## Values of formation energy, density and mean nearest-neighbour distance for crystals of space group I4/mmm that contain bismuth

We calculated the formation energy, density and mean nearest-neighbour distance of 13 crystals of space group I4/mmm that contain bismuth with PET-OMAD-S, using UPET 0.3.1, and collected the results in this table. No calculation is needed for the mean atomic mass, since the formula fixes it.

| crystal | formation energy (eV/atom) | density (g/cm³) | mean atomic mass (u) | mean nearest-neighbour distance (Å) |
|---|---|---|---|---|
| InBi2N3 | 0.498 | 10.19 | 95.80 | 2.242 |
| InBi3N4 | 0.594 | 10.68 | 99.72 | 2.413 |
| Zr4Bi4C | 0.222 | 7.11 | 134.76 | 2.676 |
| Cs2AgBiI4Br2 | −1.076 | 5.21 | 125.01 | 3.098 |
| NaYBi | −0.488 | 5.64 | 106.96 | 3.200 |
| Ca2Bi | −0.810 | 5.00 | 96.38 | 3.232 |
| CaLaBi | −0.717 | 6.56 | 129.32 | 3.298 |
| GaTl5Bi6 | 0.053 | 11.28 | 195.46 | 3.322 |
| La2Bi | −0.718 | 8.15 | 162.27 | 3.330 |
| InTl5Bi6 | 0.034 | 11.30 | 199.22 | 3.373 |
| Sr2Bi | −0.801 | 5.62 | 128.07 | 3.408 |
| SrSnBi2 | −0.451 | 8.63 | 156.07 | 3.431 |
| Ba2Bi | −0.794 | 6.20 | 161.21 | 3.588 |

The highest formation energy in the table belongs to InBi3N4, at 0.594 eV/atom, and the lowest formation energy belongs to Cs2AgBiI4Br2, at −1.076 eV/atom. The density and the formation energy mostly move together, so a higher density usually means a higher formation energy.

InTl5Bi6 and InBi2N3 go against the trend. With 11.30 g/cm³ against 10.19 g/cm³, InTl5Bi6 has the higher density, yet its formation energy of 0.034 eV/atom is lower than the 0.498 eV/atom of InBi2N3. For the 3 crystals that contain indium, the mean formation energy comes to 0.375 eV/atom. The remaining crystals average −0.558 eV/atom. Here the formation energy rises steadily as one element moves down its group: Ca2Bi −0.810 eV/atom, Sr2Bi −0.801 eV/atom, Ba2Bi −0.794 eV/atom.